Calculated values of energy above the bulk, mean nearest-neighbour distance and layer spacing are given for 15 sheets that contain germanium. The calculations used PET-OMat-S+D3(BJ) in UPET.

| crystal | form | energy above the bulk (J/m²) | mean nearest-neighbour distance (Å) | layer spacing (Å) |
|---|---|---|---|---|
| GeSnBi4Te8 | 2 layers | 0.50 | 3.01 | 13.9125 |
| GeSnSb4Te8 | 2 layers | 0.50 | 2.97 | 13.6317 |
| ZrGeTe4 | 2 layers | 0.55 | 2.75 | 7.8857 |
| GeSbTe3 | 2 layers | 0.37 | 2.67 | 7.0565 |
| GeSn3Se8 | 2 layers | 0.39 | 2.66 | 6.0294 |
| GeSn2Se6 | 2 layers | 0.40 | 2.65 | 6.0140 |
| GeSn2Se5S | 2 layers | 0.38 | 2.60 | 6.0421 |
| CrGeTe3 | 2 layers | 0.45 | 2.59 | 6.7320 |
| GeSn3Se4S4 | 2 layers | 0.35 | 2.56 | 5.9575 |
| Ga3TlGe4Te4 | 2 layers | 0.33 | 2.55 | 11.7053 |
| GeAsSe | 2 layers | 0.33 | 2.42 | 5.8559 |
| GeP | 3 layers | 0.45 | 2.36 | 6.0495 |
| SiGe5P6 | 2 layers | 0.42 | 2.33 | 6.2491 |
| GeS2 | 2 layers | 0.34 | 2.25 | 5.3533 |
| Hg2GeO4 | 2 layers | 0.73 | 1.86 | 3.1145 |

On the whole, the mean nearest-neighbour distance rises with the layer spacing. Ga3TlGe4Te4 and GeSn3Se8 run against this: Ga3TlGe4Te4 has the larger layer spacing (11.7053 Å against 6.0294 Å), yet its mean nearest-neighbour distance is smaller, 2.55 Å against 2.66 Å. GeSnBi4Te8 has the largest layer spacing (13.9125 Å), while Hg2GeO4 has the smallest layer spacing (3.1145 Å).